The table below lists the ionisation energy and minimum direct gap of 10 films with (10-10) faces. All values were calculated with LAK in VASP. A different method, PBE, had been used to relax the crystal structures before these calculations were made.

| crystal | crystal structure | film | ionisation energy (eV) | minimum direct gap (eV) |
|---|---|---|---|---|
| GaN(10-10) | wurtzite | 11.2 Å | 5.9 | 2.003 |
| AlP(10-10) | wurtzite | 13.5 Å | 6.1 | 2.647 |
| Pb6SeS5(10-10) | P-3m1 | 3.7 Å | 4.7 | 1.361 |
| LiMgP(10-10) | P-62m | 11.3 Å | 4.0 | 1.297 |
| InSb(10-10) | wurtzite | 16.2 Å | 4.7 | 0.659 |
| Mg3Te2S(10-10) | – | 12 Å, S at the surface | 6.0 | 3.148 |
| LuF3(10-10) | P-3m1 | 13.4 Å | 9.5 | 7.638 |
| AlN(10-10) | wurtzite | 8.1 Å | 5.9 | 3.081 |
| Mg3Te2Se(10-10) | – | 12 Å, Se at the surface | 6.1 | 3.223 |
| ZnS(10-10) | wurtzite | 13.3 Å | 6.4 | 3.010 |

Of all crystals in the table, LuF3(10-10) has the largest minimum direct gap, 7.638 eV, while InSb(10-10) has the smallest minimum direct gap, 0.659 eV. As a rule, crystals with a higher ionisation energy are seen to have a larger minimum direct gap as well, although there are exceptions. Not all crystals follow the trend, as AlP(10-10) and AlN(10-10) show. The ionisation energy is higher for AlP(10-10) (6.1 eV versus 5.9 eV), but the minimum direct gap of AlP(10-10), 2.647 eV, is smaller than that of AlN(10-10), 3.081 eV.